Calculated electron affinity, band gap and ionisation energy for films that contain phosphorus

In the following table, 6 films that contain phosphorus are compared by their electron affinity, band gap and ionisation energy. These values come from calculations with PBE+D3 in GPAW. The crystal structures used here had been relaxed beforehand with a different method, LDA.

| crystal | crystal structure | film | electron affinity (eV) | band gap (eV) | ionisation energy (eV) |
|---|---|---|---|---|---|
| BP(110) | – | 8 Å, P at the surface | 5.2 | 0.5 | 5.6 |
| Al3AsP2(100) | Imm2 | 5.8 Å | 5.1 | 0.4 | 5.5 |
| B5As2P3(110) | – | 8 Å, As at the surface | 4.8 | 0.4 | 5.2 |
| B5P3N2(110) | – | 8 Å, N at the surface | 4.5 | 0.5 | 5.0 |
| InP(110) | zinc blende | 10.3 Å | 4.0 | 1.1 | 5.1 |
| Al2Ga2In2As5P(11-20) | – | 8 Å, P at the surface | 4.0 | 1.1 | 5.2 |

A mean electron affinity of 4.8 eV is found for the 3 crystals that contain boron, while the other crystals have a mean of 4.4 eV. As a rough trend, the electron affinity is larger for crystals whose ionisation energy is higher. Al2Ga2In2As5P(11-20) departs from this tendency: its ionisation energy is higher than that of B5P3N2(110) (5.2 eV against 5.0 eV), yet its electron affinity is smaller (4.0 eV against 4.5 eV).